## Surface energy, work function, density of states near the Fermi level and mean nearest-neighbour distance across films that contain tungsten

Here we have 9 films that contain tungsten, and for each one the table lists the surface energy, work function, density of states near the Fermi level and mean nearest-neighbour distance, all calculated with PBE in the unnamed code.

| crystal | crystal structure | film | surface energy (J/m²) | work function (eV) | DOS within 0.2 eV of the Fermi level (states/eV per atom) | mean nearest-neighbour distance (Å) |
|---|---|---|---|---|---|---|
| WMoN2(11-20) | P3m1 | 8.8 Å | 1.19 | 4.2 | 0.57 | 1.99 |
| TaW2(10-10) | CdI2 type | 15.8 Å | 3.36 | 4.2 | 0.70 | 2.69 |
| HfWN2(11-20) | P-6m2 | 5.9 Å | 2.36 | 4.1 | 0.69 | 2.10 |
| WC(10-10) | wurtzite | 10.8 Å | 1.69 | 4.3 | 0.36 | 2.00 |
| W2MoSi6(001) | C2/m | 4.5 Å | 2.37 | 4.7 | 0.55 | 2.54 |
| Zr3RuW2Si3(010) | Amm2 | 6.1 Å | 2.57 | 3.9 | 0.88 | 2.58 |
| Nb2WCN2(11-20) | P3m1 | 5.9 Å | 2.99 | 4.2 | 0.63 | 2.10 |
| TaWMo2(010) | Cmm2 | 6.8 Å | 2.92 | 4.7 | 0.96 | 2.72 |
| Ni3W2Si(10-10) | P6_3/mmc | 12.3 Å | 2.86 | 4.7 | 1.13 | 2.43 |

- There's a trend here: go to a higher surface energy and the mean nearest-neighbour distance tends to be larger too.
- Take Nb2WCN2(11-20) and Zr3RuW2Si3(010), though. The surface energy of Nb2WCN2(11-20) is higher, 2.99 J/m² to 2.57 J/m², but its mean nearest-neighbour distance, at 2.10 Å, is smaller than the 2.58 Å of Zr3RuW2Si3(010).
- If we look down the surface energy column, TaW2(10-10) has the highest surface energy, 3.36 J/m², while WMoN2(11-20) has the lowest surface energy, 1.19 J/m².
- Now HfWN2(11-20) and W2MoSi6(001) are almost equal in surface energy, 2.36 J/m² and 2.37 J/m², yet their mean nearest-neighbour distance differs clearly, 2.10 Å against 2.54 Å.